# Elastic constant C12, lattice parameter a, longitudinal speed of sound and Poisson's ratio of crystals with the rock-salt structure

With SevenNet-0 in SevenNet, the elastic constant C12, lattice parameter a, longitudinal speed of sound and Poisson's ratio were calculated for 13 crystals with the rock-salt structure. The results are listed in the table.

```
crystal,C12 (GPa),a (Å),longitudinal speed of sound (km/s),Poisson's ratio
BaSe,21.2,6.6542,3.71,0.2888
PbTe,7.4,6.5674,2.90,0.2606
SnTe,11.1,6.4091,3.62,0.2591
KCl,3.7,6.3717,3.40,0.2849
CaSe,24.4,5.9639,4.56,0.2705
YAs,36.8,5.8442,4.67,0.2946
NaCl,13.9,5.6876,4.57,0.2705
MgSe,48.8,5.5128,5.20,0.2937
ZrGe,52.6,5.5072,4.74,0.3739
LiCl,29.7,5.1369,5.87,0.2741
CdO,106.3,4.7837,4.96,0.3515
HfN,175.7,4.5373,5.44,0.3504
MoC,295.5,4.3787,6.89,0.4495
```

At the top of the range in Poisson's ratio stands MoC, with 0.4495. At the bottom stands SnTe, with 0.2591. On the whole, the Poisson's ratio is higher in crystals whose elastic constant C12 is higher. The trend is not without exceptions.

One exception is CaSe compared with KCl: CaSe has the higher elastic constant C12 of the two (24.4 GPa against 3.7 GPa), yet its Poisson's ratio is lower (0.2705 against 0.2849). LiCl and BaSe also go against the tendency. LiCl has the higher elastic constant C12 (29.7 GPa against 21.2 GPa). Yet its Poisson's ratio is lower than that of BaSe: 0.2741 against 0.2888. Consider LiCl 0.2741, NaCl 0.2705, KCl 0.2849. One element is replaced by the next one down its group. The Poisson's ratio does not change in one direction.